Here are 10 films with (0001) faces. For each one we give the mean nearest-neighbour distance and surface energy, calculated with PBEsol in VASP 6.6.1.

```
crystal       crystal structure    film  mean nearest-neighbour distance (Å)  surface energy (J/m²)
Te(0001)                 P3_221   8.0 Å                                2.895                   0.75
Cd(0001)                    hcp  13.2 Å                                3.012                   0.34
Cu(0001)                    hcp  16.5 Å                                2.518                   1.59
Pd(0001)                    hcp   4.6 Å                                2.720                   1.57
Li(0001)                   R-3m   7.4 Å                                2.973                   0.54
Rh(0001)                    hcp   8.8 Å                                2.635                   2.39
Y2O3(0001)                P-3m1   5.8 Å                                2.265                   0.87
Mg2Au3(0001)              P-3m1  11.2 Å                                2.694                   0.78
SiO2(0001)               P3_221   5.5 Å                                1.578                   2.40
Zr3C2(0001)                R-3c  10.7 Å                                2.250                   1.17
```

In most cases a larger mean nearest-neighbour distance goes with a lower surface energy. The tendency does not always hold. For Rh(0001) the mean nearest-neighbour distance is 2.635 Å, for Zr3C2(0001) it is 2.250 Å. The surface energy of Rh(0001) is 2.39 J/m², which is higher than the 1.17 J/m² of Zr3C2(0001).

Pd(0001) and Y2O3(0001) are another exception. Pd(0001) has the larger mean nearest-neighbour distance (2.720 Å against 2.265 Å). Yet its surface energy is higher: 1.57 J/m² against 0.87 J/m². The mean nearest-neighbour distance spans a range from 1.578 Å for SiO2(0001) to 3.012 Å for Cd(0001).